Computed electron–phonon coupling constant and formation energy across crystals that contain titanium

Here are electron–phonon coupling constant and formation energy for 8 crystals that contain titanium. Every value was calculated with PBEsol, using the unnamed plane-wave code.

| crystal | electron–phonon coupling λ | formation energy (eV/atom) |
|---|---|---|
| ZrHfTiN3 (I4mm) | 0.845 | -1.8754 |
| Zr2TiNbN4 (P-6m2) | 0.645 | -1.6908 |
| Ti3CN2 (Immm) | 0.514 | -1.6253 |
| Ti3TaC4 (Pm-3m) | 0.374 | -0.9206 |
| ZrTiSi2Ge2 (F222) | 0.339 | -0.5808 |
| TiGaRu2 (P4/mmm) | 0.311 | -0.6114 |
| ZrTiSi4 (Amm2) | 0.170 | -0.7070 |
| ZrHfTi2Si4 (Pm) | 0.131 | -0.8820 |

ZrTiSi2Ge2 has the highest formation energy here (-0.5808 eV/atom), and ZrHfTiN3 the lowest (-1.8754 eV/atom). Crystals with a higher formation energy mostly have a smaller electron–phonon coupling constant, though not in every case. Not every crystal follows the trend. For ZrTiSi2Ge2 the formation energy is -0.5808 eV/atom, higher than the -0.8820 eV/atom of ZrHfTi2Si4, and still its electron–phonon coupling constant (0.339) is larger than that of ZrHfTi2Si4 (0.131).